The table lists 17 point defects in crystals that contain cobalt with their maximum shift of a host atom, density of states near the Fermi level and defect formation energy. Every value comes from my r2SCAN calculations in the unnamed code.

```
crystal     crystal structure                                                                                    defect  max. shift of a host atom (Å)  DOS within 0.4 eV of the Fermi level (states/eV per atom)  defect formation energy (eV)
CoCuSn2                 P-3m1                                                       Cu-on-Co antisite, cell of 36 atoms                          0.090                                                       0.55                        -0.302
Ti2CoNiSi8               Cmmm                                                         Ni interstitial, cell of 25 atoms                          0.091                                                       0.32                        -0.287
FeCo8Ni3                P-31m                                         Co-on-Ni antisite (site 2 of 2), cell of 36 atoms                          0.006                                                       0.79                         0.040
VCo4Ni3Si4                 Pm                                         Si-on-Ni antisite (site 3 of 3), cell of 24 atoms                          0.271                                                       0.72                         0.471
Ga5Fe3Co8                R-3m                                         Ga-on-Fe antisite (site 1 of 2), cell of 48 atoms                          0.023                                                       0.52                         0.622
CoNiPt2Si4                 Pm                         Co-on-Pt antisite (next to 2 Co, 2 Pt and 6 Si), cell of 32 atoms                          0.147                                                       0.26                         0.676
Sc4Co7Ge6               Im-3m                                         Sc-on-Co antisite (6-fold site), cell of 34 atoms                          0.127                                                       0.61                         1.179
Co7RuSi8                   R3                                                Co vacancy (site 2 of 3), cell of 31 atoms                          0.097                                                       0.44                         1.187
Co3PdSi8                 Cmmm                                                          N interstitial, cell of 25 atoms                          0.496                                                       0.23                         1.431
KIn9Co2                P6/mmm                                                In vacancy (2-fold site), cell of 23 atoms                          0.159                                                       0.51                         1.902
TaCo2                    R-3m  Ta-on-Co antisite (site 1 of 2), +1% biaxial strain in the (111) plane, cell of 24 atoms                          0.114                                                       1.24                         1.970
Co3Ni2Si10               R-3m                                                Si vacancy (site 1 of 5), cell of 44 atoms                          0.125                                                       0.24                         2.429
Co3NiSi8                 Cmmm                                      Si vacancy (next to 2 Co and 2 Ni), cell of 23 atoms                          0.023                                                       0.35                         2.544
Al8CoCuRu2             P4/mmm                                      Ru vacancy (next to 8 Al and 2 Co), cell of 23 atoms                          0.061                                                       0.36                         2.926
Co5NiS8                 F-43m                                Ni-on-S antisite (next to 3 Co and 1 Ni), cell of 28 atoms                          0.264                                                       0.73                         3.495
CoTe2                    Pnnm                                                          C interstitial, cell of 25 atoms                          0.378                                                       0.67                         4.088
YScCo4B4               P4/mmm                                                              Sc vacancy, cell of 39 atoms                          0.061                                                       0.39                         4.799
```

Defect formation energy and maximum shift of a host atom don't seem to be connected here in any obvious way. The maximum shift of a host atom ranges from 0.006 Å for the Co-on-Ni antisite in FeCo8Ni3 up to 0.496 Å for the N interstitial in Co3PdSi8. The defects are neutral, and their energies are for atoms exchanged with the pure elements.